### Table of heat capacity at 300 K and lattice parameter a for crystals of space group Pm-3m that contain boron

For 12 crystals of space group Pm-3m that contain boron, we calculated the heat capacity at 300 K and lattice parameter a with PBEsol, running VASP 6.6.1. Here is what came out.

```json
[
  {"crystal": "MgNi3B", "isobaric heat capacity at 300 K (J/(K·mol of atoms))": 21.5, "a (Å)": 3.82},
  {"crystal": "ScRh3B", "isobaric heat capacity at 300 K (J/(K·mol of atoms))": 21.9, "a (Å)": 4.07},
  {"crystal": "LuRh3B", "isobaric heat capacity at 300 K (J/(K·mol of atoms))": 22.3, "a (Å)": 4.12},
  {"crystal": "CaB6", "isobaric heat capacity at 300 K (J/(K·mol of atoms))": 13.5, "a (Å)": 4.13},
  {"crystal": "LaB6", "isobaric heat capacity at 300 K (J/(K·mol of atoms))": 13.8, "a (Å)": 4.13},
  {"crystal": "YRh3B", "isobaric heat capacity at 300 K (J/(K·mol of atoms))": 22.3, "a (Å)": 4.15},
  {"crystal": "LaRh3B", "isobaric heat capacity at 300 K (J/(K·mol of atoms))": 22.8, "a (Å)": 4.22},
  {"crystal": "Ti3AlB", "isobaric heat capacity at 300 K (J/(K·mol of atoms))": 21.0, "a (Å)": 4.23},
  {"crystal": "BaB6", "isobaric heat capacity at 300 K (J/(K·mol of atoms))": 13.8, "a (Å)": 4.25},
  {"crystal": "Ti3PbB", "isobaric heat capacity at 300 K (J/(K·mol of atoms))": 21.8, "a (Å)": 4.30},
  {"crystal": "Sc3SnB", "isobaric heat capacity at 300 K (J/(K·mol of atoms))": 21.8, "a (Å)": 4.60},
  {"crystal": "Mg3PbB", "isobaric heat capacity at 300 K (J/(K·mol of atoms))": 23.0, "a (Å)": 4.63}
]
```

- Knowing the heat capacity at 300 K of a crystal in this table tells us little about its lattice parameter a.
- The series ScRh3B 4.07 Å, YRh3B 4.15 Å, LaRh3B 4.22 Å changes one element down a group, and the lattice parameter a goes up every time.
- The heat capacity at 300 K barely separates MgNi3B from Sc3SnB, at 21.5 J/(K·mol of atoms) and 21.8 J/(K·mol of atoms), while the lattice parameter a does, at 3.82 Å and 4.60 Å.
- Mg3PbB comes out on top for lattice parameter a with 4.63 Å, while MgNi3B sits at the bottom with 3.82 Å.